The elastic constant C13, mean nearest-neighbour distance and shear modulus of crystals that contain tungsten

Listed below are 19 crystals that contain tungsten with their elastic constant C13, mean nearest-neighbour distance and shear modulus, each worked out in UPET with PET-OMat-S.

| crystal | structure | C13 (GPa) | mean nearest-neighbour distance (Å) | shear modulus (GPa) |
|---|---|---|---|---|
| Ta2WMoN4 | P-6m2 | 222 | 2.20 | 180 |
| Hf2WMo2C5 | R-3m | 206 | 2.22 | 163 |
| Ti2W2CN | I-4m2 | 136 | 2.04 | 80 |
| Ta2W3N5 | P-6m2 | 230 | 2.21 | 150 |
| CrWP2 | P3m1 | 163 | 2.38 | 129 |
| RhW | P4/mmm | 191 | 2.76 | 145 |
| VWSi | P-62m | 144 | 2.52 | 94 |
| Ti2CuW | P4/mmm | 101 | 2.71 | 45 |
| VW2N3 | P-6 | 183 | 2.03 | 102 |
| TiCuW | P4/nmm | 117 | 2.64 | 80 |
| Ti2Al9W | P4/mmm | 86 | 2.78 | 50 |
| BaCaWMoO8 | I-4 | 42 | 1.94 | 24 |
| Cr2WN3 | P-6m2 | 69 | 2.08 | 156 |
| W5MoN6 | P-6m2 | 259 | 2.19 | 134 |
| WMoPb2O8 | I-4 | 48 | 1.95 | 23 |
| TiWGe | P-62m | 141 | 2.61 | 71 |
| TiAl2Co4W | P4/mmm | 142 | 2.54 | 86 |
| AlWCN | P3m1 | 115 | 1.97 | 59 |
| K2WSnO6 | P4/mmm | 59 | 2.14 | 92 |

No crystal here goes above the elastic constant C13 of W5MoN6, which is 259 GPa, or below that of BaCaWMoO8, which is 42 GPa. The shear modulus and the elastic constant C13 mostly go up together in this table: a higher shear modulus usually comes with a higher elastic constant C13. Cr2WN3 goes against this: its shear modulus is higher than that of TiAl2Co4W (156 GPa against 86 GPa), yet its elastic constant C13 is lower (69 GPa against 142 GPa). K2WSnO6 and TiWGe also go against the trend: K2WSnO6 has the higher shear modulus (92 GPa against 71 GPa), yet its elastic constant C13 of 59 GPa is lower than the 141 GPa of TiWGe. If we split the table, the 3 crystals that contain oxygen come to a mean elastic constant C13 of 50 GPa, against 157 GPa for all others.